Below are the band gap and electron affinity for 9 films that contain bromine. All values come from PBEsol calculations that I ran in Quantum ESPRESSO.

| crystal | crystal structure | film | band gap (eV) | electron affinity (eV) |
|---|---|---|---|---|
| Li2BrF(11-20) | – | 8 Å, F at the surface | 4.86 | 1.496 |
| CaBr2(001) | Pnnm | 6.5 Å | 4.12 | 2.101 |
| CsBr(110) | CsCl type | 6.0 Å | 4.02 | 1.286 |
| Cs3BrCl2(10-10) | P-3m1 | 8.6 Å | 3.54 | 1.627 |
| Rb3I2Br(110) | P4/mmm | 6.0 Å | 3.43 | 1.716 |
| CsCdBr3(10-10) | P6_3/mmc | 13.2 Å | 3.01 | 2.740 |
| Cu2BrCl(010) | Pmc2_1 | 6.6 Å | 1.33 | 3.723 |
| Cu5Br2Cl3(110) | – | 9 Å, Br at the surface | 1.07 | 4.056 |
| Si3Br(0001) | – | 10 Å, H-capped, Br at the surface | 0.55 | 4.521 |

No crystal in the table exceeds Li2BrF(11-20) in band gap (4.86 eV), and none falls below Si3Br(0001) (0.55 eV). The data show an inverse link between electron affinity and band gap, although some crystals may not follow it. An example against the trend: CaBr2(001) has a larger electron affinity than Cs3BrCl2(10-10), 2.101 eV compared with 1.627 eV, and still a larger band gap, 4.12 eV compared with 3.54 eV. The 3 crystals that contain chlorine have a mean band gap of 1.98 eV. For the others the mean is 3.33 eV.